Films that contain silicon: work function, density of states near the Fermi level and surface energy

Using the unnamed code at the PBE level, we have calculated the work function, density of states near the Fermi level and surface energy of 10 films that contain silicon, and the table below sets them side by side.

```
crystal	crystal structure	film	work function (eV)	DOS within 0.2 eV of the Fermi level (states/eV per atom)	surface energy (J/m²)
W3MoSi8(010)	Cmmm	3.9 Å	4.49	1.122	2.358
TaSi2(0001)	P6_222	6.6 Å	4.20	0.863	2.339
Co6MoSi6(10-11)	P6/mmm	11.0 Å	4.95	0.757	2.100
MoSiGe(100)	Pmn2_1	3.4 Å	4.47	0.587	1.827
YNbBe2Si2(11-20)	P-3m1	5.6 Å	4.29	0.578	1.756
NbReSi(10-10)	P-62m	17.9 Å	4.44	0.560	2.554
TiNbSiGe(010)	Cm	9.1 Å	4.18	0.543	1.667
W2MoSi4Ge2(110)	Imm2	9.3 Å	4.61	0.493	2.248
NiSi2(110)	fluorite	13.5 Å	4.68	0.309	1.103
Si2Ge5C3(11-20)	R3m	5.2 Å	4.60	0.301	0.630
```

In the table, W3MoSi8(010) has the highest density of states near the Fermi level and Si2Ge5C3(11-20) the lowest, with values of 1.122 states/eV per atom and 0.301 states/eV per atom respectively. The table suggests that the surface energy generally follows the density of states near the Fermi level: crystals whose density of states near the Fermi level is higher mostly have a surface energy that is higher too. Looking closely, Co6MoSi6(10-11) and NbReSi(10-10) do not fit the pattern. The density of states near the Fermi level is 0.757 states/eV per atom for Co6MoSi6(10-11) and 0.560 states/eV per atom for NbReSi(10-10), while the surface energy is 2.100 J/m² for Co6MoSi6(10-11) and 2.554 J/m² for NbReSi(10-10), so the surface energy of Co6MoSi6(10-11) is lower. A further exception appears when we compare YNbBe2Si2(11-20) with W2MoSi4Ge2(110). Although YNbBe2Si2(11-20) has a higher density of states near the Fermi level than W2MoSi4Ge2(110), 0.578 states/eV per atom as opposed to 0.493 states/eV per atom, its surface energy is lower, at 1.756 J/m² compared with 2.248 J/m². Averaging over the 4 crystals that contain germanium, we obtain a density of states near the Fermi level of 0.481 states/eV per atom, whereas the rest of the table gives 0.698 states/eV per atom.